Table of computed minimum direct gaps for crystals of space group Imm2

This table gives calculated values of the minimum direct gaps for 8 crystals of space group Imm2. The calculations used PBE and were carried out in GPAW 26.7.0. The crystal structures used in these calculations had previously been relaxed with PBEsol. Of the quantities listed, the mean atomic mass alone is taken from the formula and not from the calculations.

| crystal | mean atomic mass (u) | minimum direct gap (eV) |
|---|---|---|
| ZnCd2Te3 | 112.2 | 0.87 |
| Cd2HgSeS2 | 94.8 | 0.35 |
| Cd5TeSe2S2 | 91.2 | 0.37 |
| Hf3Sn3N8 | 71.7 | 1.12 |
| Al3BiAsP | 66.0 | 0.70 |
| Rb2TiBr2Cl4 | 57.8 | 1.59 |
| AlGaInP3 | 50.7 | 1.54 |
| AlGaIn2O6 | 42.2 | 2.21 |

In general, the mean atomic mass tends to be lower where the minimum direct gap is larger. One deviation concerns ZnCd2Te3 and Cd5TeSe2S2. The minimum direct gap is larger for ZnCd2Te3, at 0.87 eV against 0.37 eV, but the mean atomic mass of ZnCd2Te3, 112.2 u, is higher than that of Cd5TeSe2S2, 91.2 u. Of all the entries, AlGaIn2O6 shows the largest minimum direct gap (2.21 eV), while Cd2HgSeS2 shows the smallest minimum direct gap (0.35 eV). The 3 crystals that contain cadmium have a mean minimum direct gap of 0.53 eV, while the remaining crystals have a mean of 1.43 eV.